Films with (0001) faces and their electron affinity, ionisation energy and minimum direct gap

This section treats 7 films with (0001) faces. The table gives their electron affinity, ionisation energy and minimum direct gap, each computed with r2SCAN+D3(BJ) in VASP 6.6.1. A relaxation with PBE precedes these calculations and fixes the crystal structures.

| crystal | crystal structure | film | electron affinity (eV) | ionisation energy (eV) | minimum direct gap (eV) |
|---|---|---|---|---|---|
| Ge3N4(0001) | P6_3/m | 7.8 Å | 5.154 | 6.2 | 1.031 |
| Al2O3(0001) | R-3c | 17.5 Å | 1.312 | 6.9 | 5.582 |
| Si3N4(0001) | P6_3/m | 7.3 Å | 3.710 | 6.0 | 2.291 |
| GeO2(0001) | – | 10 Å, O at the surface | 4.859 | 8.7 | 3.914 |
| Lu2O3(0001) | P-3m1 | 17.3 Å | 2.352 | 6.9 | 4.589 |
| Ge5Se4O6(0001) | – | 10 Å, Se at the surface | 5.412 | 5.6 | 0.209 |
| Li3Bi(0001) | P6_3/mmc | 12.8 Å | 2.032 | 3.1 | 1.310 |

Among these crystals, Ge5Se4O6(0001) has the largest electron affinity, 5.412 eV, and Al2O3(0001) the smallest, 1.312 eV. A larger minimum direct gap tends to go with a smaller electron affinity in this table. GeO2(0001) and Li3Bi(0001) depart from the trend. With a minimum direct gap of 3.914 eV, GeO2(0001) exceeds Li3Bi(0001) (1.310 eV), yet the electron affinity of GeO2(0001), 4.859 eV, is larger than that of Li3Bi(0001), 2.032 eV. If we separate the 3 crystals that contain germanium from the rest, their mean electron affinity is 5.142 eV, against 2.352 eV for the remainder.